In the table, calculated values of the minimum direct gap, minimum optical phonon frequency, effective electron mass and formation energy are given for 8 crystals of three elements. The calculations were performed with the unnamed code at the PBE level.

| crystal | minimum direct gap (eV) | min. optical phonon at Γ (cm⁻¹) | electron mass (mₑ) | formation energy (eV/atom) |
|---|---|---|---|---|
| Zn2BrCl3 (P-6m2) | 0.8 | -26 | 0.225 | -0.87 |
| CaZnO2 (P-6m2) | 1.1 | -147 | 0.197 | -2.01 |
| ZnPbTe2 (R3m) | 1.4 | 22 | 0.422 | -0.31 |
| Hf3Ge3N8 (R3) | 1.3 | 59 | 0.316 | -0.60 |
| ZrSiO4 (Cmmm) | 1.4 | 144 | 0.570 | -2.80 |
| Na3AuI4 (R-3m) | 1.4 | -33 | 0.294 | -0.98 |
| Al5AsP4 (R3m) | 2.3 | 63 | 0.334 | -0.60 |
| B3BiO6 (C2) | 4.3 | 110 | 0.963 | -2.14 |

Among the crystals listed, the effective electron mass is largest for B3BiO6, at 0.963 mₑ, and smallest for CaZnO2, at 0.197 mₑ. A tendency is observed for the minimum optical phonon frequency to be higher where the effective electron mass is larger. Not every pair fits. For ZnPbTe2 the effective electron mass is 0.422 mₑ and the minimum optical phonon frequency is 22 cm⁻¹. For Hf3Ge3N8 they are 0.316 mₑ and 59 cm⁻¹. The minimum optical phonon frequency of ZnPbTe2 is lower, although its effective electron mass is larger.

In the table, imaginary phonon frequencies are given as negative values. Where such values occur, the structure is not stable in this form.